**Table of Young's modulus and formation energy for crystals of space group Pmm2**

Below are 12 crystals of space group Pmm2 with their Young's modulus and formation energy. All values were calculated with PET-OMAD-S using UPET 0.3.1.

```
crystal       Young's modulus (GPa)  formation energy (eV/atom)
Ge5C7                         242.3                       0.782
Si3Ge3PbC                     104.1                       0.286
Si5Ge6Pb                       93.4                       0.087
Cu3Ag3SnSb                     82.9                       0.071
AlCu6Pb                       113.7                       0.019
AlAg6Sb                        82.5                      -0.015
Ga3BSbP3                      116.4                      -0.151
VW3Si4                        236.2                      -0.188
In3AgSbAsSe2                   45.7                      -0.230
TaNb5C6                       297.2                      -0.255
Al4Sb2AsP                      82.7                      -0.266
Ti3NbSi8                      233.3                      -0.641
```

Here Young's modulus and formation energy vary without a clear connection. Mean formation energy: 0.385 eV/atom for the 3 crystals that contain germanium, -0.184 eV/atom for the rest.